For 8 films that contain oxygen, we calculated the electron affinity, ionisation energy and minimum direct gap with HSE06@PBE, using GPAW. The results are collected in the table below. Before these calculations, the structures had been relaxed with PBE.

| crystal | crystal structure | film | electron affinity (eV) | ionisation energy (eV) | minimum direct gap (eV) |
|---|---|---|---|---|---|
| LiTaO3(11-20) | R3c | 10.4 Å | 2.58 | 7.856 | 5.277 |
| BaSrO2(11-20) | R-3m | 7.6 Å | 1.07 | 4.098 | 3.083 |
| LuYO3(11-20) | P3m1 | 7.2 Å | 1.51 | 5.821 | 4.467 |
| SiO2(0001) | P3_221 | 14.7 Å | 4.29 | 9.792 | 5.556 |
| SiGeO4(110) | I4_1md | 4.4 Å | 5.23 | 10.046 | 4.821 |
| CsClO3(100) | Pmn2_1 | 6.6 Å | 0.88 | 7.438 | 6.735 |
| MgO(110) | zinc blende | 6.5 Å | 2.51 | 6.934 | 4.641 |
| Cs2HgO2(110) | I4/mmm | 12.8 Å | 1.30 | 4.841 | 3.539 |

- As a rule, the ionisation energy tends to be higher where the minimum direct gap is larger.
- An example that does not fit is CsClO3(100), whose minimum direct gap (6.735 eV) is larger than that of SiGeO4(110) (4.821 eV), although its ionisation energy (7.438 eV) is lower than that of SiGeO4(110) (10.046 eV).
- The minimum direct gap ranges from 3.083 eV for BaSrO2(11-20) to 6.735 eV for CsClO3(100).